Nitrogen-doped crystals: substitution energy and distance to the site's neighbours

Here are calculated substitution energy and distance to the site's neighbours for 14 nitrogen-doped crystals. The calculations were done with PBEsol in the unnamed code.

| crystal | crystal structure | defect | substitution energy (eV) | mean distance to neighbours (Å) |
|---|---|---|---|---|
| TiTaC2 | R-3m | N-doped, cell of 28 atoms | -1.5 | 2.20 |
| ZrH2 | I4/mmm | N-doped, cell of 48 atoms | -1.2 | 2.16 |
| HfTaNb2S8 | – | N-doped, sheet, cell of 36 atoms | 0.7 | 2.01 |
| WSeS | – | N-doped, sheet, cell of 36 atoms | 1.7 | 2.00 |
| SnTe | rock salt | N-doped, cell of 32 atoms | 2.3 | 2.95 |
| RuO2 | P4_2/mnm | N-doped, cell of 24 atoms | 2.3 | 1.88 |
| AgSbS | Pnma | N-doped, cell of 24 atoms | 2.5 | 2.13 |
| PdS | P4_2/m | N-doped, cell of 32 atoms | 3.2 | 2.06 |
| OsS2 | Pa-3 | N-doped, cell of 48 atoms | 3.3 | 2.18 |
| K2TiWO6 | Amm2 | N-doped, cell of 30 atoms | 4.1 | 1.79 |
| PbO2 | Pbcn | N-doped, cell of 24 atoms | 4.2 | 2.23 |
| MgSb2O6 | P4_2/mnm | N-doped, cell of 36 atoms | 4.6 | 2.06 |
| CdSnO3 | R-3 | N-doped, cell of 40 atoms | 4.7 | 2.15 |
| La5YO9 | Cm | N-doped, cell of 30 atoms | 5.6 | 2.46 |

The largest distance to the site's neighbours in the table belongs to N-doped SnTe (2.95 Å), the smallest to N-doped K2TiWO6 (1.79 Å). Between substitution energy and distance to the site's neighbours there is no clear pattern in this table.

The defects are neutral, and their energies are for atoms exchanged with the pure elements.